The following table holds the bulk modulus and Young's modulus of 20 crystals that contain manganese. Each value was obtained from a SevenNet-l3i5 calculation in SevenNet 0.13.0.

```
crystal       structure  bulk modulus (GPa)  Young's modulus (GPa)
Mn2AgPdAs2        P-4m2                  89                     33
Li4VMnCo2P4       I-42m                  74                    103
MnCoB8             P2/m                 204                    289
Mn6GaAuC2        P4/mmm                 172                     74
MnZnTe2            P312                  45                     27
Mn2GaNiN         P4/mmm                 109                    159
Mn3GaCo3Sn         P4mm                 191                    197
Ba3SrMn4O12       P-3m1                 104                    147
MnFe2Ni5Pd4        Pmm2                 192                    193
MnZn3        Cu3Au type                 101                     69
Mn2FeSn            Ama2                 131                    151
TiVMnFe            P4mm                 188                    105
MnZnAs           P4/nmm                  90                     48
MnFe2Ni7Pd2        Pmm2                 168                    165
MnFeCo6          P4/mmm                 182                    201
Mn2ZnPt          P4/mmm                 108                     88
MnCoNiPd           Pmmm                 139                    168
MnBeSe2           P-4m2                  70                     67
Ti3VMn4B4          Amm2                 269                    320
Mn2CoNi            P2/m                 263                    344
```

Among these crystals, Mn2CoNi reaches the highest Young's modulus. The crystal with the lowest Young's modulus is MnZnTe2. The bulk modulus and the Young's modulus mostly rise together in this table. Compare Mn6GaAuC2 with Mn2GaNiN. The bulk modulus is 172 GPa for Mn6GaAuC2 and 109 GPa for Mn2GaNiN. The Young's modulus, however, is 74 GPa for Mn6GaAuC2 and 159 GPa for Mn2GaNiN, so it is lower for Mn6GaAuC2. The 4 crystals that contain zinc have a mean Young's modulus of 58 GPa. The others average 170 GPa.